The table below lists 14 crystals that contain chlorine with their formation energy and mean nearest-neighbour distance, all calculated with r2SCAN in VASP.

| crystal | structure | formation energy (eV/atom) | mean nearest-neighbour distance (Å) |
|---|---|---|---|
| Pd2Sb2PCl | P2_1 | −0.384 | 2.53 |
| Cu5Cl4F | I4/mmm | −0.519 | 2.31 |
| NaHgCl3 | cubic perovskite | −1.084 | 2.85 |
| CsAg2Cl3 | Cmcm | −1.155 | 2.73 |
| Cs2TeI3Cl3 | Fmm2 | −1.293 | 3.00 |
| Na2PdBr3Cl | Amm2 | −1.323 | 2.55 |
| Cs3P2BrCl8 | C2/m | −1.400 | 2.63 |
| CsRbAgSbCl6 | F-43m | −1.484 | 2.87 |
| Ca2SnPCl3 | P4/mmm | −1.711 | 2.85 |
| LiCl | wurtzite | −2.082 | 2.36 |
| Rb2TiCl6 | Fm-3m | −2.108 | 2.61 |
| CsLuBr2Cl2 | R3m | −2.215 | 2.87 |
| Cs2InAgCl2F4 | I4/mmm | −2.271 | 2.45 |
| Ca3AsCl3 | Pm-3m | −2.303 | 2.87 |

Pd2Sb2PCl has the highest formation energy of the table, −0.384 eV/atom. At the other end is Ca3AsCl3, with −2.303 eV/atom. The formation energy does not follow the mean nearest-neighbour distance in any clear way across this table. Although NaHgCl3 and CsLuBr2Cl2 share nearly the same mean nearest-neighbour distance, 2.85 Å and 2.87 Å, they differ clearly in formation energy, which is −1.084 eV/atom for NaHgCl3 and −2.215 eV/atom for CsLuBr2Cl2.